# Table of electron affinity and band gap for films with (001) faces

Calculations with PBE in VASP 6.6.1 yield the electron affinity and band gap of 8 films with (001) faces, which the table collects. All structures used here had first been relaxed with LDA.

| crystal | crystal structure | film | electron affinity (eV) | band gap (eV) |
|---|---|---|---|---|
| SiO2(001) | P4_12_12 | 8.6 Å | 4.1 | 3.8 |
| TiO2(001) | – | 9 Å, O at the surface | 3.8 | 2.5 |
| Sc2AlN3(001) | Cmcm | 8.7 Å | 2.9 | 0.6 |
| AlGaO3(001) | C2/m | 11.0 Å | 5.1 | 1.7 |
| TaNO(001) | P2_1/c | 5.1 Å | 4.9 | 2.0 |
| LiF(001) | rock salt | 5.9 Å | 0.8 | 6.9 |
| Ti3S2O4(001) | – | 9 Å, S at the surface | 5.5 | 0.5 |
| NaF(001) | rock salt | 4.5 Å | 1.1 | 5.7 |

The band gap and the electron affinity mostly move in opposite directions: crystals with a larger band gap usually show a smaller electron affinity. SiO2(001) and Sc2AlN3(001) depart from this pattern. The band gap is larger for SiO2(001) (3.8 eV) than for Sc2AlN3(001) (0.6 eV), yet the electron affinity of SiO2(001), at 4.1 eV, is larger than the 2.9 eV found for Sc2AlN3(001). Averaged over the 5 crystals that contain oxygen, the electron affinity is 4.7 eV. Over the remaining crystals it is 1.6 eV. Of the crystals in the table, Ti3S2O4(001) has the largest electron affinity, 5.5 eV, and LiF(001) the smallest electron affinity, 0.8 eV.